**Computed electron affinity, band gap and ionisation energy of films that contain lanthanum**

We run PBE calculations in SIESTA 5.4.2 on 8 films that contain lanthanum and collect their electron affinity, band gap and ionisation energy in the table below. Before these calculations, we relax the crystal structures with a different method, PBEsol.

```
crystal        crystal structure    film  electron affinity (eV)  band gap (eV)  ionisation energy (eV)
CsLaCdN2(100)             Cmc2_1   7.4 Å                    1.54          0.383                     1.9
La4H3N3(100)                P2/m  18.0 Å                    2.14          1.332                     3.5
La3YO6(010)                   Cm   7.7 Å                    0.55          3.375                     3.9
LaYO3(11-20)               P-3m1   3.8 Å                    0.88          3.229                     4.1
NaLaS2(110)             I4_1/amd   4.1 Å                    1.72          3.000                     4.7
La2O3(0001)                P-3m1  18.1 Å                    1.36          3.979                     5.3
LaTaO4(010)               Cmc2_1   7.3 Å                    3.04          3.200                     6.2
LaClO(100)                P4/nmm   4.1 Å                    2.09          4.732                     6.8
```

Ionisation energy and band gap tend to move together here: a higher ionisation energy usually comes with a larger band gap. One exception shows up with NaLaS2(110) and La3YO6(010): NaLaS2(110) has the higher ionisation energy (4.7 eV against 3.9 eV), and still its band gap is smaller, 3.000 eV against 3.375 eV. If we split the table, the 5 crystals that contain oxygen average 3.703 eV in band gap, while the rest average 1.572 eV.